Calculated formation energy, volume per atom and minimum direct gap of crystals that contain tellurium

The formation energy, volume per atom and minimum direct gap of 16 crystals that contain tellurium were computed with r2SCAN+D3(BJ) in VASP 6.6.1. The table collects the results. Mean atomic masses are taken from the formulas, not from the calculations.

```
crystal,structure,formation energy (eV/atom),volume per atom (Å³),mean atomic mass (u),minimum direct gap (eV)
CdPbTe2,R3m,-0.28,38.3,144,0.977
BiSb5Te9,Cm,-0.16,33.1,131,0.353
BiSb3Te4Se2,Cm,-0.24,31.4,124,0.251
Bi3SbTeSe3S2,Cm,-0.39,28.5,118,0.525
BiAsTeSe2,R3m,-0.16,27.5,114,0.671
Sb4Te3Se3,Cm,-0.22,29.9,111,0.245
In4Te2SeS,P3m1,-0.54,31.7,103,0.426
GaTe,C2/m,-0.42,30.4,99,1.314
In8Te2Se3S3,Cm,-0.62,30.0,94,0.826
In8TeSe4S3,P3m1,-0.65,29.2,91,0.582
Te2C,Pbcn,1.12,34.9,89,1.041
Hg4TeSO8,P2,-0.88,17.8,78,1.894
Al2TeSe,P6_3mc,-0.59,28.0,65,1.842
Al2TeSe,P-3m1,-0.59,28.0,65,1.940
P8TeSe11,P1,-0.04,25.9,62,1.843
Al8Te4Se3S,P3m1,-0.60,27.5,62,1.656
```

At 1.940 eV, the minimum direct gap of Al2TeSe (P-3m1) is the largest in the set. The minimum direct gap of Sb4Te3Se3 is the smallest, at 0.245 eV. The minimum direct gap tends to be smaller in crystals whose mean atomic mass is higher. For CdPbTe2 and Sb4Te3Se3 the order is not as expected. CdPbTe2 has a higher mean atomic mass (144 u against 111 u) and a larger minimum direct gap (0.977 eV against 0.245 eV). For the 3 crystals that contain aluminium, the mean minimum direct gap is 1.813 eV, against 0.842 eV for the rest.